Computed band gaps for crystals that contain oxygen

I ran LMBJ calculations in VASP for 6 crystals that contain oxygen, and the table below gives the band gaps that came out of them. The geometries come from an earlier relaxation with PBEsol, not from these calculations. The mean atomic mass is listed only for reference, since it follows from the formula rather than from the calculations.

| crystal | structure | mean atomic mass (u) | band gap (eV) |
|---|---|---|---|
| Ba2NiPtO6 | P3m1 | 62 | 1.720 |
| ZnO | zinc blende | 41 | 2.653 |
| BaNiO3 | P6_3mc | 49 | 2.732 |
| BaPtO3 | P6_3mc | 76 | 3.223 |
| Lu2NbVO8 | C2 | 52 | 3.581 |
| La2TaNbO8 | C2 | 57 | 4.479 |

I looked for a link between the band gap and the mean atomic mass, but within this table there is none that stands out. The band gap ranges from 1.720 eV for Ba2NiPtO6 up to 4.479 eV for La2TaNbO8. It is worth remembering that some of these crystals exist only on paper, and calculations of this kind don't show whether all of them can be made.